For 16 crystals that contain silicon, we calculated band gaps with PBE+D3 as implemented in Quantum ESPRESSO 7.5, and the results are collected below. The crystal structures had been relaxed beforehand, using PBEsol. The mean atomic mass in the table is not a calculated result: it follows directly from the chemical formula.

| crystal | mean atomic mass (u) | band gap (eV) |
|---|---|---|
| SiC2O6 (C222) | 16.46 | 6.73 |
| SiO2 (P3_221) | 20.03 | 5.75 |
| SiO2 (P6_3/mmc) | 20.03 | 5.42 |
| Si3N4 (Fd-3m) | 20.04 | 3.41 |
| SiC (wurtzite) | 20.05 | 2.28 |
| Si3GeC4 (Amm2) | 25.62 | 1.39 |
| SiGeO4 (C2) | 27.45 | 4.37 |
| Si2SnO6 (C222) | 30.10 | 3.37 |
| Si2GeSnO8 (Pm) | 31.29 | 2.37 |
| Si2GeSnO8 (Immm) | 31.29 | 2.47 |
| Si3SnC4 (Amm2) | 31.38 | 0.87 |
| Ge2SiN4 (P2_1/m) | 32.77 | 2.96 |
| Ga2CuSiN4 (P-6m2) | 35.89 | 0.00 |
| SiGe5P8 (Pm) | 45.64 | 0.00 |
| Sr6SiGeO2 (Imm2) | 65.84 | 0.15 |
| SiPbSb2 (R3m) | 119.70 | 0.00 |

Averaged over the 8 crystals that contain oxygen, the band gap is 3.83 eV, compared with 1.36 eV for the rest. If you compare crystals two at a time, the one with the larger band gap mostly has the lower mean atomic mass. Look at Ge2SiN4 and Si3GeC4 to see that the rule is not strict: Ge2SiN4 has a larger band gap (2.96 eV against 1.39 eV), but a higher mean atomic mass (32.77 u against 25.62 u).

Not every crystal in this list is known to be makeable, and some exist only on paper. Calculations of this kind cannot settle that.